The following table summarizes calculated electron affinity, ionisation energy and band gap for 9 single layers. The calculations employed PBE0@PBE as implemented in GPAW. The crystal structures entering these calculations had been optimized with rVV10.

\begin{tabular}{lrrr}
\hline
crystal & electron affinity (eV) & ionisation energy (eV) & band gap (eV) \\
\hline
WTe2 & 3.024 & 5.22 & 2.193 \\
WMoTe4 & 3.113 & 5.27 & 2.159 \\
MoTe2 & 3.148 & 5.36 & 2.209 \\
GeS & 2.675 & 5.76 & 3.082 \\
Ge2BrN & 3.898 & 6.14 & 2.238 \\
Bi4Se3S3 & 3.849 & 6.14 & 2.289 \\
Ge3SnI8 & 3.215 & 6.51 & 3.297 \\
SnS2 & 4.758 & 7.75 & 2.996 \\
InBiI2Br4 & 3.974 & 7.76 & 3.790 \\
\hline
\end{tabular}

Crystals with a larger electron affinity tend to have a higher ionisation energy. This tendency is not without exceptions. Although WMoTe4 has the larger electron affinity (3.113 eV against 2.675 eV for GeS), its ionisation energy of 5.27 eV is lower than that of GeS, 5.76 eV. Among the crystals considered, SnS2 has the largest electron affinity (4.758 eV), while GeS has the smallest (2.675 eV).